In GPAW, we ran rSCAN calculations on 7 crystals that contain tellurium. The table holds the resulting minimum direct gaps. The structures used here come from an earlier relaxation with PBE, not with the method of the present calculations. You do not need a calculation for the mean atomic mass: it is determined by the formula alone.

\begin{tabular}{lrrr}
\hline
crystal & structure & minimum direct gap (eV) & mean atomic mass (u) \\
\hline
MgCdTe2 & P3m1 & 1.70 & 98 \\
AlAgTeSe & Cc & 1.48 & 85 \\
Mg3ZnHg2Te6 & P3m1 & 0.88 & 109 \\
CuAu2TeS3I & Cm & 0.87 & 101 \\
Tl3SbTe3 & R3m & 0.83 & 160 \\
GaInCu2Te4 & I-4 & 0.41 & 103 \\
Cd2TeS & R3m & 0.38 & 96 \\
\hline
\end{tabular}

In this table, the minimum direct gap and the mean atomic mass show no clear relation. With 1.70 eV, the minimum direct gap of MgCdTe2 is the largest in this table. The minimum direct gap of Cd2TeS, 0.38 eV, is the smallest. The calculations say nothing about whether each of these crystals can be made. Some of them have so far existed only on paper.